This table holds calculated net spin moments per atom for 6 crystals of space group P-6m2. The method was PBE, and the program VASP. Unlike the other columns, the mean atomic mass was not calculated but derived from the formula.

```
crystal     mean atomic mass (u)  net moment per atom (μB)
TiCo6SiGe5                 60.98                       0.0
Co2Pd                      74.76                       1.3
Y4Ni16B3C                  55.80                       0.0
Ta4Fe3Ni9                  88.72                       0.1
VMnAlC                     36.22                       0.3
TaVC2                      63.98                       0.2
```

The values of the net spin moment per atom and of the mean atomic mass appear unrelated in this table.